## Table: maximum zone-centre phonon frequency without LO shift, Debye temperature and Poisson's ratio for crystals that contain aluminium

The table below lists the maximum zone-centre phonon frequency without LO shift, Debye temperature and Poisson's ratio of 14 crystals that contain aluminium, all calculated with MACE-MPA-0 in MACE.

| crystal | max. phonon at Γ, no LO shift (cm⁻¹) | elastic Debye temperature (K) | Poisson's ratio |
|---|---|---|---|
| Ti4AlN5 (R-3m) | 712.5 | 845 | 0.242 |
| TiAl3N4 (Pm) | 629.7 | 731 | 0.284 |
| Ti3Al2Mo3C4 (P3m1) | 662.4 | 642 | 0.251 |
| BaTiAl2O6 (P4/mmm) | 895.4 | 595 | 0.295 |
| Al2S3 (R-3c) | 372.9 | 528 | 0.290 |
| Ba2AlRuO6 (Fm-3m) | 648.7 | 486 | 0.280 |
| TaAl5Rh4 (P4/mmm) | 365.0 | 460 | 0.293 |
| Al3As2P (Cmc2_1) | 383.6 | 394 | 0.317 |
| Al8NiAgIr2 (C222) | 335.2 | 342 | 0.352 |
| Al2GaBAs4 (Pmm2) | 416.8 | 341 | 0.303 |
| AlCuIr (Imma) | 410.0 | 317 | 0.365 |
| AlIn5P6 (Cm) | 388.4 | 307 | 0.313 |
| AlAg6Pb (Pmm2) | 184.5 | 166 | 0.384 |
| AlInBiAs (P3m1) | 267.1 | 147 | 0.374 |

In terms of maximum zone-centre phonon frequency without LO shift, AlAg6Pb sits at the low end with 184.5 cm⁻¹ and BaTiAl2O6 at the high end with 895.4 cm⁻¹. There is a rough trend that the maximum zone-centre phonon frequency without LO shift is lower where the Poisson's ratio is higher.

AlCuIr and TaAl5Rh4 go the other way. Although the Poisson's ratio of AlCuIr (0.365) is higher than that of TaAl5Rh4 (0.293), the maximum zone-centre phonon frequency without LO shift of AlCuIr (410.0 cm⁻¹) is higher than that of TaAl5Rh4 (365.0 cm⁻¹). For BaTiAl2O6 and TaAl5Rh4 the Poisson's ratio is nearly the same (0.295 vs. 0.293), but the maximum zone-centre phonon frequency without LO shift differs noticeably (895.4 cm⁻¹ vs. 365.0 cm⁻¹).

Calculations like these don't tell us whether all of these crystals can actually be made, and some of them exist only on paper.